Table of mean nearest-neighbour distance, shear modulus and longitudinal speed of sound for crystals that contain nickel

Here are mean nearest-neighbour distance, shear modulus and longitudinal speed of sound for 13 crystals that contain nickel. The calculations used MACE-MPA-0 and were carried out in MACE.

```
crystal         structure  mean nearest-neighbour distance (Å)  shear modulus (GPa)  longitudinal speed of sound (km/s)
MnFeCoNi2              Pc                                 2.48                 85.6                                5.67
GdNiBi       half-Heusler                                 2.83                 47.5                                3.94
Ni6Cu2AuSn3          Immm                                 2.57                 32.3                                4.34
Ti2AlNiCu12          Fmm2                                 2.55                 47.5                                5.08
ZrNiSi2            Pmc2_1                                 2.45                 63.3                                6.22
Fe6CoNiB8              C2                                 1.95                152.4                                7.94
TiFeCoNi             Pmm2                                 2.53                 53.0                                5.67
Co3Ni3N2             P321                                 1.86                 65.3                                5.69
CoNi3                C2/m                                 2.48                105.5                                6.34
NiPdIr2Ge4             Pm                                 2.46                 56.5                                4.45
VNiPt              P4/nmm                                 2.42                 20.9                                4.00
Al2NiS4              C2/m                                 2.38                 17.6                                5.40
ZnNiSe2              R-3m                                 2.55                 32.0                                4.37
```

The longitudinal speed of sound ranges from 3.94 km/s for GdNiBi to 7.94 km/s for Fe6CoNiB8. The shear moduli mostly follow the longitudinal speeds of sound. A crystal with a higher longitudinal speed of sound usually has a higher shear modulus. Al2NiS4 and GdNiBi run against this tendency. The longitudinal speed of sound of Al2NiS4 is higher, at 5.40 km/s against 3.94 km/s. Yet its shear modulus is lower, at 17.6 GPa against 47.5 GPa. The mean longitudinal speed of sound is 6.26 km/s for the 5 crystals that contain cobalt. For the remaining crystals it is 4.72 km/s.